The density and volume per atom of 13 crystals with the bcc structure were calculated with r2SCAN in VASP 6.6.1 and are listed below.

\begin{tabular}{lrr}
\hline
crystal & density (g/cm³) & volume per atom (Å³) \\
\hline
Ca & 1.53 & 43.5 \\
Be & 1.91 & 7.8 \\
Sc & 2.96 & 25.2 \\
Ti & 4.60 & 17.3 \\
I & 5.88 & 35.9 \\
V & 6.36 & 13.3 \\
Sn & 7.36 & 26.8 \\
Ce & 8.73 & 26.6 \\
Cu & 9.15 & 11.5 \\
Ni & 9.29 & 10.5 \\
Bi & 11.16 & 31.1 \\
Rh & 12.07 & 14.2 \\
Pt & 20.89 & 15.5 \\
\hline
\end{tabular}

Sorting by volume per atom gives no clear order in the density. Density is the mean atomic mass divided by the volume per atom. With mass in u and volume in Å³, multiplying by 1.6605 gives g/cm³. The largest volume per atom belongs to Ca, at 43.5 Å³. The smallest belongs to Be, at 7.8 Å³.